I calculated the band gap, lattice parameter a, density and formation energy for 6 crystals with the zinc-blende structure with WC, using GPAW, and list the results below.

| crystal | band gap (eV) | a (Å) | density (g/cm³) | formation energy (eV/atom) |
|---|---|---|---|---|
| InP | 0.542 | 5.87 | 4.776 | -0.2240 |
| InAs | 0.000 | 6.08 | 5.604 | -0.2047 |
| InSb | 0.000 | 6.50 | 5.732 | -0.0839 |
| GeC | 1.536 | 4.58 | 5.842 | 0.3740 |
| InBi | 0.000 | 6.70 | 7.144 | 0.0439 |
| TaSn | 0.000 | 6.24 | 8.203 | 1.6137 |

Of all entries, InBi shows the largest lattice parameter a (6.70 Å) and GeC the smallest (4.58 Å). I see a general tendency for the lattice parameter a to decrease as the band gap increases. Replacing one element by the next in its group raises the lattice parameter a at every step (InP 5.87 Å, InAs 6.08 Å, InSb 6.50 Å, InBi 6.70 Å).